Density of states near the Fermi level, mean nearest-neighbour distance and density of crystals that contain molybdenum

We consider 11 crystals that contain molybdenum. Their density of states near the Fermi level, mean nearest-neighbour distance and density were calculated at the PBE level with SIESTA 5.4.2 and are listed in the table. Unlike the other columns, the mean atomic mass is fixed by the formula and was not calculated.

```
crystal    structure  DOS within 0.2 eV of the Fermi level (states/eV per atom)  mean atomic mass (u)  mean nearest-neighbour distance (Å)  density (g/cm³)
WMo3N2          Imm2                                                      0.558                  83.3                               2.1229             11.3
TiMo2         I4/mmm                                                      0.811                  79.9                               2.7117              8.3
Ti4MoN5         R-3m                                                      0.446                  35.7                               2.1277              6.1
MoSnS4          Cmmm                                                      0.565                  57.1                               2.4393              4.3
ZrNiMoSi2      I-4m2                                                      0.757                  60.4                               2.4889              6.5
Ta3MoSi4          Pm                                                      0.553                  93.9                               2.5389             10.2
W3Mo2           C2/m                                                      0.523                 148.7                               2.7508             15.4
Ti3Ga4Mo3       Amm2                                                      0.448                  71.0                               2.5531              7.4
NbMoO4          Cmmm                                                      0.569                  42.1                               2.0104              6.0
TaVMoSi6          P2                                                      0.408                  55.2                               2.5247              6.7
IrMo            Pmma                                                      0.702                 144.1                               2.7261             16.0
```

Of all entries, W3Mo2 shows the largest mean nearest-neighbour distance and NbMoO4 the smallest, at 2.7508 Å and 2.0104 Å respectively. The mean nearest-neighbour distance and the mean atomic mass broadly rise together: a larger mean nearest-neighbour distance usually goes with a higher mean atomic mass. TaVMoSi6 runs against this trend. Its mean nearest-neighbour distance is larger than that of WMo3N2 (2.5247 Å against 2.1229 Å), yet its mean atomic mass is lower (55.2 u against 83.3 u).